Surface energy and mean nearest-neighbour distance of films with (11-20) faces that contain aluminium from calculation

We calculated the surface energy and mean nearest-neighbour distance of 10 films with (11-20) faces that contain aluminium using PET-OMAD-S as implemented in UPET, and the results are collected in the following table.

| crystal | crystal structure | film | surface energy (J/m²) | mean nearest-neighbour distance (Å) |
|---|---|---|---|---|
| AlTlAsP(11-20) | P3m1 | 10.3 Å | 0.439 | 2.449 |
| AlGaSbP(11-20) | P3m1 | 4.1 Å | 0.490 | 2.378 |
| AlB3N4(11-20) | P3m1 | 5.4 Å | 0.528 | 1.467 |
| Al2Ga3As5(11-20) | R3m | 4.1 Å | 0.604 | 2.406 |
| Al5SbAs4(11-20) | R3m | 6.1 Å | 0.736 | 2.467 |
| MgAl(11-20) | R-3m | 9.1 Å | 0.785 | 2.855 |
| AlGa3AsP3(11-20) | R3m | 7.8 Å | 0.827 | 2.346 |
| Al2GaP2N(11-20) | P3m1 | 5.5 Å | 0.828 | 2.099 |
| SrAl2Si2(11-20) | P-3m1 | 8.4 Å | 0.904 | 2.599 |
| InAlN2(11-20) | R3m | 5.0 Å | 1.660 | 1.896 |

The surface energy is highest for InAlN2(11-20) (1.660 J/m²) and lowest for AlTlAsP(11-20) (0.439 J/m²). Comparing the surface energy with the mean nearest-neighbour distance, we find no clear trend in this table.